What follows is a table of 9 crystals of space group I4/mcm, each given with its formation energy and minimum direct gap. None of these figures was measured: they come from calculations with PBE, carried out in CP2K.

\begin{tabular}{lrr}
\hline
crystal & formation energy (eV/atom) & minimum direct gap (eV) \\
\hline
HgPbS2 & -0.2030 & 0.2 \\
LaLuO3 & -3.3245 & 2.3 \\
GaBiO3 & -1.2757 & 1.3 \\
KBa4P3O & -1.2959 & 1.4 \\
NaInTe2 & -0.6322 & 0.6 \\
Ba3HfO5 & -2.9013 & 2.6 \\
LaScO3 & -3.4470 & 3.2 \\
MgTiO3 & -2.6994 & 2.2 \\
AlBiO3 & -1.9077 & 1.5 \\
\hline
\end{tabular}

Where the minimum direct gap is larger, the formation energy is generally lower. The tendency does not hold everywhere. For Ba3HfO5, the minimum direct gap is 2.6 eV, above the 2.3 eV of LaLuO3, but the formation energy of Ba3HfO5, -2.9013 eV/atom, is higher than that of LaLuO3, -3.3245 eV/atom. The formation energy ranges from -3.4470 eV/atom for LaScO3 to -0.2030 eV/atom for HgPbS2.